The following table reports calculated values of the surface energy and work function for 12 films that contain platinum, obtained at the PBE level in Quantum ESPRESSO.

```
crystal             crystal structure    film  surface energy (J/m²)  work function (eV)
Na2PtO2(010)                     Immm   7.0 Å                   0.69                 3.1
Ti3Pt3SiGe2(11-20)               P3m1   6.3 Å                   1.95                 4.3
HfPtGe2(100)                   Pmn2_1   5.8 Å                   1.28                 4.4
Ti2PdPtSi2(100)                Pmn2_1   5.7 Å                   2.20                 4.5
NbPt2(010)                       Immm   9.9 Å                   2.69                 4.7
Al3NiPt(11-20)                   P3m1   6.2 Å                   1.49                 4.7
PdPtSi2(010)                   Pmc2_1  12.1 Å                   1.88                 4.8
HgPd2Pt(010)                     C2/m   4.4 Å                   1.27                 4.8
Fe2Ni9Pt(0001)                  P-3m1  12.4 Å                   2.12                 5.0
Pt2Si(100)                     I4/mmm   9.9 Å                   1.52                 5.2
PtOsO4(010)                      Cmmm   9.7 Å                   0.85                 6.2
PtF4(010)                        Fdd2   9.6 Å                   0.79                 8.2
```

Across the table, the surface energy and the work function appear largely unrelated. Na2PtO2(010) has the smallest work function in the table, 3.1 eV, whereas that of PtF4(010), 8.2 eV, is the largest.